Using the unnamed code, we computed the density, band gap and mean nearest-neighbour distance of 9 crystals that contain oxygen at the PBEsol+U level. The results are listed in the table.

| crystal | structure | density (g/cm³) | band gap (eV) | mean nearest-neighbour distance (Å) |
|---|---|---|---|---|
| BaCaHf2O6 | Fm-3m | 7.497 | 3.614 | 2.2294 |
| VPb2BiO6 | P4/mmm | 9.110 | 0.000 | 2.1208 |
| HfTiO4 | P4/mmm | 8.050 | 1.800 | 2.1193 |
| ScFeBi2O6 | P4/mmm | 8.525 | 0.000 | 2.0682 |
| Sr2TiGeO6 | Fm-3m | 5.711 | 2.992 | 2.0670 |
| TiTa2NbO8 | C2/m | 7.611 | 0.000 | 2.0059 |
| HfTiO4 | Cmmm | 7.021 | 2.448 | 1.9875 |
| ZrHfTi2O8 | C222 | 5.338 | 2.708 | 1.9855 |
| MgAlInO4 | R3m | 4.876 | 2.577 | 1.9438 |

Of all entries, the density is highest for VPb2BiO6, at 9.110 g/cm³, and lowest for MgAlInO4, at 4.876 g/cm³. For the majority of entries, a crystal whose mean nearest-neighbour distance is larger than that of another also has a higher density. Comparing BaCaHf2O6 and ScFeBi2O6 shows a deviation from this behaviour, since BaCaHf2O6 combines a larger mean nearest-neighbour distance (2.2294 Å against 2.0682 Å) with a density that is lower (7.497 g/cm³ against 8.525 g/cm³). Although the mean nearest-neighbour distance is almost identical for ScFeBi2O6 (2.0682 Å) and Sr2TiGeO6 (2.0670 Å), the density differs markedly, at 8.525 g/cm³ and 5.711 g/cm³, respectively.